### Work function and surface energy in films with (100) faces that contain oxygen, calculated values

For 9 films with (100) faces that contain oxygen, the table gives the work function and surface energy as calculated with PBEsol using Quantum ESPRESSO.

```
crystal	crystal structure	film	work function (eV)	surface energy (J/m²)
Ba2CuO3(100)	Immm	7.6 Å	1.9	1.0
BaSrRuO4(100)	I4mm	9.7 Å	3.0	1.1
Ti2CO2(100)	I-4m2	6.5 Å	3.7	0.1
TaWO4(100)	Cmmm	10.5 Å	4.3	1.6
La2CuO4(100)	I4/mmm	5.9 Å	4.3	1.1
MoO2(100)	rutile	4.6 Å	4.4	1.3
Mg3Zn2O5(100)	C2/m	12.9 Å	5.1	2.7
WSnO4(100)	Cmmm	10.2 Å	5.2	1.1
IrWO4(100)	Cmmm	13.1 Å	5.7	1.8
```

At 5.7 eV, the work function of IrWO4(100) is the largest in the table. That of Ba2CuO3(100), at 1.9 eV, is the smallest. The surface energy and the work function mostly rise together across the table. One exception is TaWO4(100). It has a higher surface energy than WSnO4(100), 1.6 J/m² against 1.1 J/m², but a smaller work function, 4.3 eV against 5.2 eV. Crystals that contain tungsten, 3 in number, average 5.1 eV in work function. The remaining ones average 3.7 eV.